This table covers 10 crystals that contain arsenic. For each crystal it gives elastic constant C11, mean nearest-neighbour distance and band gap, as calculated with r2SCAN+D3(BJ)-ATM in the unnamed code.

| crystal | C11 (GPa) | mean nearest-neighbour distance (Å) | band gap (eV) |
|---|---|---|---|
| AlAs (wurtzite) | 142.50 | 2.45 | 2.13 |
| Al3AsP2 (P3m1) | 163.12 | 2.38 | 1.69 |
| AlGa2As2P (P3m1) | 155.62 | 2.40 | 1.52 |
| GaAlAs2 (P-4m2) | 147.31 | 2.45 | 1.50 |
| Al2SbAs (P3m1) | 121.32 | 2.52 | 1.03 |
| Al3Sb2As (P3m1) | 112.49 | 2.56 | 0.72 |
| Ga3Sb2As (I-4m2) | 118.24 | 2.56 | 0.37 |
| InAs (zinc blende) | 84.78 | 2.63 | 0.15 |
| Ga2SbAs (P3m1) | 117.95 | 2.51 | 0.00 |
| In4SbAs3 (P-43m) | 77.57 | 2.67 | 0.00 |

The elastic constant C11 is highest for Al3AsP2 (163.12 GPa). It is lowest for In4SbAs3 (77.57 GPa). Crystals with a larger mean nearest-neighbour distance mostly have a lower elastic constant C11. The rule has exceptions. The tendency fails for Al2SbAs and Ga2SbAs. The mean nearest-neighbour distance is 2.52 Å for Al2SbAs and 2.51 Å for Ga2SbAs. The elastic constant C11 is 121.32 GPa for Al2SbAs and 117.95 GPa for Ga2SbAs, so that of Al2SbAs is higher. The mean elastic constant C11 is 140.39 GPa for crystals that contain aluminium. There are 6 of them. The remaining crystals average 99.63 GPa.